Crystals that contain aluminium: volume per atom, density, formation energy and density of states near the Fermi level

Below are 9 crystals that contain aluminium with their volume per atom, density, formation energy and density of states near the Fermi level. The values come from r2SCAN calculations in VASP 6.6.1.

```
crystal,structure,volume per atom (Å³),density (g/cm³),formation energy (eV/atom),DOS within 0.2 eV of the Fermi level (states/eV per atom)
ZrHfAlN3,P3m1,10.745,8.7,-1.698,0.15
Y2TiAlO6,P4/mmm,10.803,5.4,-3.401,0.26
Al2Co4Si3Ge,Cm,12.300,6.0,-0.405,0.29
Be2AlGaIr4,R-3m,12.351,14.8,-0.701,0.22
Al6CoNi,P-6m2,13.884,4.2,-0.344,0.30
Al3IrW,I4mm,14.345,10.6,-0.363,0.64
AlAgRe2,P4/mmm,14.891,14.1,0.527,0.90
AlMo,Cmme,15.521,6.6,-0.015,0.61
Al3Pd4Pb,R3,15.985,9.3,-0.649,0.20
```

Of all the entries, Al3Pd4Pb has the largest volume per atom, at 15.985 Å³. The smallest is that of ZrHfAlN3, at 10.745 Å³. On the whole, the volume per atom is larger where the formation energy is higher. The tendency does not hold for Al6CoNi and Al3Pd4Pb. Although Al6CoNi has the higher formation energy of the two (-0.344 eV/atom, -0.649 eV/atom), its volume per atom of 13.884 Å³ is smaller than the 15.985 Å³ of Al3Pd4Pb.